### Point defects in crystals that contain tantalum: calculated distance to the site's neighbours and change in volume per atom

Calculations with PET-OMat-S in UPET provided the distance to the site's neighbours and change in volume per atom of 10 point defects in crystals that contain tantalum, which are listed in the table below.

```
crystal     crystal structure                                                                defect  mean distance to neighbours (Å)  change in volume (%)
Ta3Si                   Pm-3n                                                                25% Bi                             3.00                 4.282
TaNO                   P2_1/c                                                               12.5% S                             2.36                 4.726
TiTaRe2               Heusler                                             W-doped, cell of 32 atoms                             2.73                 0.191
TaSiC2                   P3m1  Ti-doped, +1.5% biaxial strain in the (0001) plane, cell of 32 atoms                             2.07                -0.450
Ti2TaSi3C6               P3m1                                            Sc-doped, cell of 36 atoms                             2.17                 1.196
TaN                  P6_3/mmc                                                               6.25% S                             2.38                 2.725
TaNbC2                  P-6m2                                                               12.5% P                             2.43                 5.800
RbTaO3                   C2/m                                                               8.33% N                             2.03                 1.081
Ti2TaAl5               P4/mmm                                             W-doped, cell of 32 atoms                             2.80                -0.573
TaV2              cubic Laves                                                              12.5% Sc                             3.03                 1.041
```

Among these crystals, TaV2 with 12.5% Sc has the largest distance to the site's neighbours, at 3.03 Å, and RbTaO3 with 8.33% N the smallest, at 2.03 Å. No clear trend connects the change in volume per atom with the distance to the site's neighbours among these crystals.